# Results for hydrogen interstitials: maximum shift of a host atom, defect formation energy and density of states near the Fermi level

Calculations with r2SCAN in the unnamed plane-wave code give the maximum shift of a host atom, defect formation energy and density of states near the Fermi level listed below for 10 hydrogen interstitials.

\begin{tabular}{lrrrrr}
\hline
crystal & crystal structure & defect & max. shift of a host atom (Å) & defect formation energy (eV) & DOS within 0.4 eV of the Fermi level (states/eV per atom) \\
\hline
IrBiO4 & C2/c & H interstitial, cell of 37 atoms & 0.427 & -0.932 & 0.495 \\
ScAl & R-3m & H interstitial, +4.5\% biaxial strain in the (111) plane, cell of 33 atoms & 0.328 & 0.100 & 0.554 \\
Sn4S5 & I4/m & H interstitial, cell of 37 atoms & 0.168 & -0.029 & 0.340 \\
Y8SbAs3Te4 & R-3m & H interstitial, cell of 33 atoms & 0.150 & 0.045 & 0.344 \\
Ti2CN & Pmmn & H interstitial, cell of 33 atoms & 0.120 & 1.573 & 0.290 \\
ZrTa2C3 & P-3m1 & H interstitial, cell of 25 atoms & 0.083 & 1.634 & 0.281 \\
CrAl & P4/nmm & H interstitial, cell of 33 atoms & 0.077 & 0.110 & 0.456 \\
Ti4TaC4 & I4/m & H interstitial, cell of 37 atoms & 0.062 & -0.607 & 0.354 \\
NbN & WC type & H interstitial, −0.8\% biaxial strain in the (0001) plane, cell of 37 atoms & 0.059 & 0.841 & 0.075 \\
Cu & fcc & H interstitial, cell of 28 atoms & 0.040 & 0.490 & 0.275 \\
\hline
\end{tabular}

The defect formation energy broadly runs against the density of states near the Fermi level: where the density of states near the Fermi level is higher, the defect formation energy is mostly lower. The tendency does not hold for every pair. For the H interstitial in ScAl, the density of states near the Fermi level is higher than for the H interstitial in Ti4TaC4 (0.554 states/eV per atom and 0.354 states/eV per atom), but the defect formation energy is higher (0.100 eV and −0.607 eV). The 3 crystals that contain carbon have a mean defect formation energy of 0.867 eV, while the others have a mean of 0.089 eV. Each defect is taken to be neutral, and its energy is referred to the pure elements as the source and sink of atoms.